**Computed volume per atom and shear modulus of crystals of space group Pa-3**

I calculated the volume per atom and shear modulus of 6 crystals of space group Pa-3 with PBE, using GPAW 26.7.0, and collected the results in the following table.

```
crystal  volume per atom (Å³)  shear modulus (GPa)
RuS2                    15.02                  122
RuSe2                   17.96                   94
PtAs2                   18.56                   82
RuTe2                   22.32                   78
PdAs2                   18.72                   51
GaAs                    22.09                   39
```

When the crystals were compared, those with a higher shear modulus mostly had a smaller volume per atom. The trend was broken by RuTe2 and PdAs2: although the shear modulus of RuTe2 (78 GPa) was higher than that of PdAs2 (51 GPa), its volume per atom (22.32 Å³) was larger than that of PdAs2 (18.72 Å³). Going down the group in the series RuS2 122 GPa, RuSe2 94 GPa, RuTe2 78 GPa, the shear modulus fell each time.